### Computed band gap, mean nearest-neighbour distance and effective electron mass for crystals that contain arsenic

Listed here are 8 crystals that contain arsenic together with their band gap, mean nearest-neighbour distance and effective electron mass, which were computed with r2SCAN using VASP 6.6.1.

| crystal | band gap (eV) | mean nearest-neighbour distance (Å) | electron mass (mₑ) |
|---|---|---|---|
| Ga3As2P (Cc) | 1.39 | 2.39 | 0.08 |
| Ga5In2As7 (Cm) | 0.51 | 2.48 | 0.03 |
| Ga3In3As5P (Pmm2) | 0.44 | 2.49 | 0.03 |
| AlIn3As2P2 (Cmm2) | 1.12 | 2.48 | 0.09 |
| Ga6As5P (P3m1) | 1.03 | 2.43 | 0.14 |
| Tl2SnAs2S6 (P-3) | 1.28 | 2.46 | 0.40 |
| Rb2Al2As2O7 (Imm2) | 3.98 | 1.95 | 1.13 |
| Zn4Sn4Sb2AsP5 (P1) | 0.57 | 2.45 | 0.06 |

The mean nearest-neighbour distance is largest for Ga3In3As5P, at 2.49 Å, and smallest for Rb2Al2As2O7, at 1.95 Å. The band gap and the mean nearest-neighbour distance tend to move in opposite directions: where the band gap is larger, the mean nearest-neighbour distance is mostly smaller. AlIn3As2P2 and Zn4Sn4Sb2AsP5 go against this: AlIn3As2P2 has the larger band gap of the two (1.12 eV against 0.57 eV), yet its mean nearest-neighbour distance is larger (2.48 Å against 2.45 Å). Another case of this kind is found in Tl2SnAs2S6 and Ga6As5P. At 1.28 eV, the band gap of Tl2SnAs2S6 is larger than the 1.03 eV of Ga6As5P, but the mean nearest-neighbour distance of Tl2SnAs2S6, 2.46 Å, is larger than the 2.43 Å of Ga6As5P.